For 7 crystals that contain germanium I computed the maximum zone-centre phonon frequency without LO shift and minimum direct gap using WC as implemented in GPAW. The values are collected below.

| crystal | structure | max. phonon at Γ, no LO shift (cm⁻¹) | minimum direct gap (eV) |
|---|---|---|---|
| HfNiGe | half-Heusler | 249 | 1.217 |
| SiGe | wurtzite | 407 | 0.379 |
| SiGe | zinc blende | 409 | 1.544 |
| Si5Ge3 | Amm2 | 484 | 0.508 |
| Si3Ge | P2_1/m | 495 | 0.185 |
| TiGeO3 | cubic perovskite | 581 | 2.086 |
| NaGeNO | R3m | 1023 | 0.453 |

The minimum direct gap and the maximum zone-centre phonon frequency without LO shift appear unrelated here. NaGeNO has the highest maximum zone-centre phonon frequency without LO shift in the table, 1023 cm⁻¹, and HfNiGe the lowest, 249 cm⁻¹.